The table below lists the calculated volume per atom, minimum optical phonon frequency and maximum zone-centre phonon frequency without LO shift of 7 crystals of space group Pmn2_1, obtained with PET-OMat-S in UPET.

| crystal | volume per atom (Å³) | min. optical phonon at Γ (cm⁻¹) | max. phonon at Γ, no LO shift (cm⁻¹) |
|---|---|---|---|
| GaCoAgSb | 17.618 | 19.1 | 229.83 |
| CdGeB2C | 14.184 | 19.5 | 1125.34 |
| Ni4SiGe3 | 13.267 | 97.2 | 362.45 |
| TiAl2Co | 14.069 | 121.6 | 393.93 |
| GaAlSb2 | 30.144 | 44.1 | 302.24 |
| ScTaRu2Si2 | 15.417 | 91.5 | 407.46 |
| Ti2CoNiSi2 | 13.110 | 139.8 | 425.37 |

At one end of the range sits GaAlSb2, with a volume per atom of 30.144 Å³. At the other end is Ti2CoNiSi2, with 13.110 Å³. The minimum optical phonon frequency and the volume per atom tend to run counter to each other, with a higher minimum optical phonon frequency generally accompanied by a smaller volume per atom. Not every crystal follows this pattern. Compare TiAl2Co and Ni4SiGe3, whose minimum optical phonon frequency values are 121.6 cm⁻¹ and 97.2 cm⁻¹, respectively. Although the minimum optical phonon frequency of TiAl2Co is higher, its volume per atom (14.069 Å³) is larger than that of Ni4SiGe3 (13.267 Å³). Taken as a group, the 3 crystals that contain silicon show a mean volume per atom of 13.931 Å³. For the remaining crystals the mean is 19.004 Å³.